I ran revPBE+U calculations in VASP 6.6.1 for 6 crystals that contain zinc, and the table collects the resulting density and minimum direct gap. The mean atomic mass column comes from the chemical formula alone, not from the calculations.

```
crystal,density (g/cm³),minimum direct gap (eV),mean atomic mass (u)
MgZnCd2O4 (P3m1),5.350,0.36,47.31
Zn2TeS (P3m1),4.876,0.57,72.60
Mg3ZnO4 (Pm-3m),4.325,3.40,25.29
Mg3ZnO4 (Cmmm),4.324,3.75,25.29
Mg3ZnO4 (R-3m),4.323,3.71,25.29
Mg3ZnO4 (P4/mmm),4.322,3.61,25.29
```

At the top end of the minimum direct gap column sits Mg3ZnO4 (Cmmm) with 3.75 eV. At the bottom end sits MgZnCd2O4 with 0.36 eV. The mean atomic mass and the minimum direct gap broadly run in opposite directions here. A higher mean atomic mass usually means a smaller minimum direct gap, though not in every case. An example that does not fit is Zn2TeS against MgZnCd2O4: 72.60 u against 47.31 u in mean atomic mass, but 0.57 eV against 0.36 eV in minimum direct gap, so the minimum direct gap of Zn2TeS is larger.